Computed bulk modulus and mean nearest-neighbour distance for crystals that contain zinc

CHGNet 0.3.0 calculations performed in the chgnet package provide the bulk modulus and mean nearest-neighbour distance of the 8 crystals that contain zinc collected here.

| crystal | structure | bulk modulus (GPa) | mean nearest-neighbour distance (Å) |
|---|---|---|---|
| ZnAl2O4 | spinel | 183 | 1.939 |
| Mg3ZnO4 | Pm-3m | 133 | 2.138 |
| ZnCdCo4O8 | F-43m | 121 | 1.954 |
| ZnSnN2 | P3m1 | 98 | 2.059 |
| ZnSnPF | P4/mmm | 74 | 2.365 |
| LiZnP | half-Heusler | 54 | 2.482 |
| ZnCd3S4 | P-43m | 53 | 2.457 |
| ZnCd3Te4 | P-43m | 34 | 2.760 |

- A larger mean nearest-neighbour distance is, for most entries, accompanied by a lower bulk modulus.
- Mg3ZnO4 and ZnCdCo4O8 run counter to this tendency. With 2.138 Å, Mg3ZnO4 has a larger mean nearest-neighbour distance than ZnCdCo4O8 with 1.954 Å, but a higher bulk modulus: 133 GPa compared with 121 GPa.
- No crystal in the table exceeds the mean nearest-neighbour distance of ZnCd3Te4 (2.760 Å), and none falls below that of ZnAl2O4 (1.939 Å).
- For ZnAl2O4 and ZnCdCo4O8, the mean nearest-neighbour distance is almost the same (1.939 Å versus 1.954 Å), whereas the bulk modulus differs clearly (183 GPa versus 121 GPa).